### Computed band gap and effective hole mass: crystals of space group R3

The band gap and effective hole mass shown here for 6 crystals of space group R3 are calculated values. GPAW 26.7.0 was used, with GLLB-SC as the method. All structures had been relaxed beforehand, with PBE+D3(BJ).

```
crystal     band gap (eV)  hole mass (mₑ)
Zr2TiSe3S3           0.61             0.3
ZrZnI6               2.44             0.7
Sn3Se5S              1.08             0.7
ZnGeBr6              2.54             1.2
YScCl6               6.71             1.5
YBiI6                4.51             2.5
```

For YBiI6, an effective hole mass of 2.5 mₑ is calculated, which is the largest in the table. The smallest effective hole mass is that of Zr2TiSe3S3, 0.3 mₑ. When the crystals are compared by effective hole mass, those with the larger values are mostly found to have a larger band gap too. This does not hold for every pair. YBiI6 has a larger effective hole mass than YScCl6 (2.5 mₑ against 1.5 mₑ), but a smaller band gap (4.51 eV against 6.71 eV).